**Calculated formation energy and Debye temperature of crystals that contain palladium**

Calculated values of the formation energy and Debye temperature are reported here for 9 crystals that contain palladium. All calculations used MACE-MPA-0 as implemented in MACE.

```
crystal         structure  formation energy (eV/atom)  elastic Debye temperature (K)
PdPt3SiGe            Pmma                      −0.417                            159
TiCo2PdSi8         P4/mmm                      −0.344                            444
Pd4SeO3             I-42m                      −0.413                            252
Mn2Ni4PdPt           Pmmm                      −0.181                            407
FePd3          Cu3Au type                      −0.102                            374
Ni3Pd                C2/m                       0.034                            420
PdS             rock salt                      −0.154                            258
Pd2PtIrSi2Ge2          Pm                      −0.524                            311
Ni6Pd2Si7Ge            Pm                      −0.478                            447
```

The Debye temperature ranges from 159 K for PdPt3SiGe to 447 K for Ni6Pd2Si7Ge. The Debye temperature and the formation energy of these crystals do not appear to be related in any systematic way. A mean Debye temperature of 425 K is found for the 3 entries that contain nickel, as against 300 K for the others.